### Films with (101) faces, with electron affinity and surface energy

Below are 9 films with (101) faces, each with its electron affinity and surface energy as calculated with r2SCAN in the unnamed plane-wave code.

```json
[
  {"crystal": "CaWO4(101)", "crystal structure": "I4_1/a", "film": "4.7 Å", "electron affinity (eV)": 1.997, "surface energy (J/m²)": 0.575},
  {"crystal": "LaZnPO(101)", "crystal structure": "P4/nmm", "film": "3.6 Å", "electron affinity (eV)": 1.957, "surface energy (J/m²)": 0.745},
  {"crystal": "YVO4(101)", "crystal structure": "I4_1/a", "film": "4.6 Å", "electron affinity (eV)": 3.360, "surface energy (J/m²)": 0.797},
  {"crystal": "LaNbO4(101)", "crystal structure": "I4_1/a", "film": "14.6 Å", "electron affinity (eV)": 0.902, "surface energy (J/m²)": 1.034},
  {"crystal": "HfSnO4(101)", "crystal structure": "I4_1/amd", "film": "9.7 Å", "electron affinity (eV)": 4.020, "surface energy (J/m²)": 1.163},
  {"crystal": "SrB2C2(101)", "crystal structure": "I4/mcm", "film": "8.9 Å", "electron affinity (eV)": 2.970, "surface energy (J/m²)": 1.230},
  {"crystal": "ZrO2(101)", "crystal structure": "P4_2/nmc", "film": "14.7 Å", "electron affinity (eV)": 2.878, "surface energy (J/m²)": 1.265},
  {"crystal": "GeO2(101)", "crystal structure": "rutile", "film": "12.1 Å", "electron affinity (eV)": 5.152, "surface energy (J/m²)": 1.771},
  {"crystal": "BeO(101)", "crystal structure": "P4_2/mnm", "film": "9.3 Å", "electron affinity (eV)": 1.259, "surface energy (J/m²)": 1.839}
]
```

The electron affinity ranges from 0.902 eV for LaNbO4(101) up to 5.152 eV for GeO2(101). In this table the surface energy and the electron affinity show no clear relation.